**Computed density and volume per atom of crystals of space group P-4m2 that contain sulfur**

Listed here are 7 crystals of space group P-4m2 that contain sulfur with their density and volume per atom. These are calculated values, obtained with CHGNet 0.3.0 in the chgnet package, not measurements. The mean atomic mass is given from the formula of each crystal. No calculation of the structure enters it.

| crystal | mean atomic mass (u) | density (g/cm³) | volume per atom (Å³) |
|---|---|---|---|
| Hg2SeS | 128.05 | 7.420 | 28.66 |
| Hg4TeSeS2 | 134.13 | 7.398 | 30.11 |
| Zn3HgS4 | 65.62 | 4.996 | 21.81 |
| Cd2SeS | 83.96 | 4.986 | 27.96 |
| Zn2SeS | 60.45 | 4.606 | 21.79 |
| CdZnS2 | 60.48 | 4.362 | 23.02 |
| Mg2SeS | 39.91 | 2.639 | 25.11 |

Broadly, the mean atomic mass follows the volume per atom: a larger volume per atom mostly goes with a higher mean atomic mass. Compare Mg2SeS with Zn3HgS4: the volume per atom of Mg2SeS is larger (25.11 Å³ against 21.81 Å³), while its mean atomic mass is lower (39.91 u against 65.62 u). This runs against the tendency. The volume per atom rises at every step along Zn2SeS 21.79 Å³, Cd2SeS 27.96 Å³, Hg2SeS 28.66 Å³. In this series one element is replaced by the next one down its group, and nothing else changes. The volume per atom ranges from 21.79 Å³ for Zn2SeS to 30.11 Å³ for Hg4TeSeS2.